**Elemental crystals and their density, heat capacity at 300 K and Young's modulus**

We calculated the density, heat capacity at 300 K and Young's modulus of 10 elemental crystals with PET-OMAD-S. The runs were done in UPET 0.3.1. The table shows the results.

```
crystal    density (g/cm³)  isobaric heat capacity at 300 K (J/(K·mol of atoms))  Young's modulus (GPa)
Pb (fcc)            11.447                                                 26.75                  22.66
Ba (fcc)             3.890                                                 25.13                  12.12
Hf (hcp)            13.649                                                 24.69                 117.10
Sb (R-3m)            6.793                                                 24.62                  61.80
Pd (R-3m)           12.121                                                 24.47                  91.26
Nb (bcc)             8.795                                                 24.30                  63.39
Mn (fcc)             8.800                                                 23.97                 217.84
Al (fcc)             2.769                                                 23.43                  96.99
Ru (hcp)            12.609                                                 23.18                 480.86
Cr (bcc)             7.778                                                 22.48                 247.61
```

The heat capacity at 300 K and the Young's modulus tend to move in opposite directions. A higher heat capacity at 300 K mostly goes with a lower Young's modulus. The tendency does not hold for Hf and Nb. The heat capacity at 300 K of Hf is higher (24.69 J/(K·mol of atoms), against 24.30 J/(K·mol of atoms) for Nb). Its Young's modulus is higher (117.10 GPa, against 63.39 GPa).